The table lists 12 films that contain oxygen with their band gap and electron affinity. We calculated these values with HSEsol, using VASP 6.6.1. The geometries come from an earlier relaxation with PBEsol.

| crystal | crystal structure | film | band gap (eV) | electron affinity (eV) |
|---|---|---|---|---|
| SiO2(0001) | P3_121 | 12.7 Å | 5.4 | 4.3 |
| TiO2(100) | C2/m | 11.7 Å | 4.4 | 4.2 |
| HfGeO4(001) | P2/c | 7.4 Å | 4.3 | 2.7 |
| Sr2TiO4(001) | I4/mmm | 18.8 Å | 3.5 | 1.6 |
| SiGeN2O(010) | Cm | 6.0 Å | 3.3 | 4.2 |
| Ba2SO(11-20) | R-3m | 8.3 Å | 3.1 | 1.4 |
| SnO2(100) | rutile | 7.1 Å | 3.0 | 6.2 |
| YSc2Cu3O6(11-20) | – | 10 Å, Y at the surface | 2.9 | 1.1 |
| YCuSO(11-20) | R3m | 5.7 Å | 2.5 | 2.1 |
| ZnO(001) | rock salt | 6.4 Å | 2.3 | 3.8 |
| Cu2O(111) | Pn-3m | 7.3 Å | 2.0 | 3.8 |
| CdO(11-20) | wurtzite | 7.2 Å | 1.9 | 5.1 |

At 5.4 eV, SiO2(0001) shows the largest band gap of the set. CdO(11-20) shows the smallest, with 1.9 eV. The band gap and the electron affinity show no clear relation in this table. Averaged over the 3 crystals that contain copper, the band gap is 2.5 eV. The other crystals give a mean of 3.5 eV.